For 11 films with (110) faces that contain tin, the mean nearest-neighbour distance and work function listed in the table are results of calculations carried out with Quantum ESPRESSO 7.5 at the PBEsol level.

```
crystal,crystal structure,film,mean nearest-neighbour distance (Å),work function (eV)
Ni2AuSn(110),Heusler,8.6 Å,2.59,4.9
IrSn2(110),fluorite,6.7 Å,2.70,4.6
Sn(110),I4_1/amd,8.2 Å,2.98,4.4
CuSn4(110),Ccce,5.6 Å,2.66,4.3
SnP(110),I4mm,13.5 Å,2.62,4.3
SnSe(110),rock salt,10.5 Å,2.86,4.2
ZrPdSn(110),half-Heusler,11.2 Å,2.68,4.2
Al5Cu7Sn2(110),–,"14 Å, Sn at the surface",2.55,4.0
La5Al3Ge5Sn2(110),–,"8 Å, Sn at the surface",2.70,3.7
SrSnP(110),P4/nmm,9.2 Å,2.63,3.5
LiMgSn(110),half-Heusler,4.5 Å,2.83,3.4
```

No consistent connection between the mean nearest-neighbour distance and the work function emerges from these data. At one end of the range of mean nearest-neighbour distances stands Sn(110) with 2.98 Å, at the other Al5Cu7Sn2(110) with 2.55 Å.